**The band gaps of crystals of space group R3m that contain oxygen from calculation**

The following table gives 7 crystals of space group R3m that contain oxygen together with their band gaps, as obtained from G0W0@PBE calculations run in VASP. Before these calculations, the structures had been relaxed with another method, PBEsol. The mean atomic mass, by contrast, is not a result of the calculations. It can be found from the formula.

| crystal | band gap (eV) | mean atomic mass (u) |
|---|---|---|
| AgAsO3 | 1.529 | 46.2 |
| AgPO3 | 3.203 | 37.4 |
| AgCNO | 3.521 | 37.5 |
| BaSrTi2O6 | 3.541 | 41.7 |
| HfTiPb2O6 | 3.845 | 73.7 |
| AlGaO3 | 5.048 | 28.9 |
| SrHfO3 | 5.512 | 62.8 |

The band gap is largest for SrHfO3 (5.512 eV) and smallest for AgAsO3 (1.529 eV). If you compare the mean atomic mass with the band gap crystal by crystal, no clear trend appears. The mean band gap is 2.751 eV for the 3 crystals that contain silver and 4.486 eV for all other crystals in the table. It should be kept in mind that these calculations cannot show whether each crystal can be made. Some exist only on paper.